Crystals that contain mercury: computed elastic constant C13, transverse speed of sound and elastic constant C33

For 6 crystals that contain mercury we compute the elastic constant C13, transverse speed of sound and elastic constant C33 with RPBE in SIESTA. The table gives the values.

| crystal | structure | C13 (GPa) | transverse speed of sound (km/s) | C33 (GPa) |
|---|---|---|---|---|
| NaAuHg | P-6m2 | 25.0 | 1.14 | 24 |
| NaLiHg | P-6m2 | 10.2 | 1.25 | 18 |
| HgTe | wurtzite | 27.3 | 1.36 | 67 |
| Hg4TeS3 | P-4m2 | 48.4 | 1.49 | 63 |
| MgHgTeSe | R3m | 23.3 | 1.50 | 56 |
| CdHgSeS | P3m1 | 28.1 | 1.52 | 68 |

In most cases a higher elastic constant C33 comes with a higher transverse speed of sound. HgTe departs from this tendency. Its elastic constant C33 is higher than that of MgHgTeSe (67 GPa against 56 GPa), but its transverse speed of sound is lower (1.36 km/s against 1.50 km/s). The mean transverse speed of sound is 1.45 km/s among the 3 crystals that contain tellurium and 1.30 km/s among the others.